We calculated the distance to the site's neighbours, density of states near the Fermi level and change in volume per atom of 8 point defects in crystals that contain palladium with PBE, using CP2K 2026.2, and collect the results here.

```
crystal      crystal structure                                           defect  mean distance to neighbours (Å)  DOS within 0.4 eV of the Fermi level (states/eV per atom)  change in volume (%)
Ga3Pd7                    C2/m                                         14.3% In                            2.929                                                      0.385                   4.3
PdPtSi2                 Pmc2_1  25% Sn, +2.4% biaxial strain in the (010) plane                            2.831                                                      0.288                   6.9
Pd4SiGe3                P2_1/m                                         12.5% Au                            2.830                                                      0.324                   2.0
PdRuSi4                   R-3m                       Ga-doped, cell of 24 atoms                            2.734                                                      0.394                   0.9
Pd2Si                    P-62m                                         16.7% Ge                            2.684                                                      0.238                   1.3
La2Pd3IrGe4               P4mm                                           25% Zn                            2.550                                                      0.625                  −0.3
CaPd2Ge2                I4/mmm                                           10% Ga                            2.545                                                      0.502                   0.0
LaPd2Ge2                  Fmmm  25% Al, +1.6% biaxial strain in the (110) plane                            2.537                                                      0.628                  −0.4
```

Of all the crystals listed, Ga3Pd7 with 14.3% In has the largest distance to the site's neighbours (2.929 Å) and LaPd2Ge2 with 25% Al the smallest (2.537 Å). If you sort the crystals by distance to the site's neighbours, the change in volume per atom mostly increases along with it, though a few crystals break the pattern. One exception is Ga3Pd7 with 14.3% In, with a distance to the site's neighbours of 2.929 Å and a change in volume per atom of 4.3 %, compared with PdPtSi2 with 25% Sn, with a distance to the site's neighbours of 2.831 Å and a change in volume per atom of 6.9 %. Its distance to the site's neighbours is larger, but its change in volume per atom is smaller. For PdPtSi2 with 25% Sn and Pd4SiGe3 with 12.5% Au, the distance to the site's neighbours hardly differs (2.831 Å against 2.830 Å), whereas the change in volume per atom does (6.9 % against 2.0 %).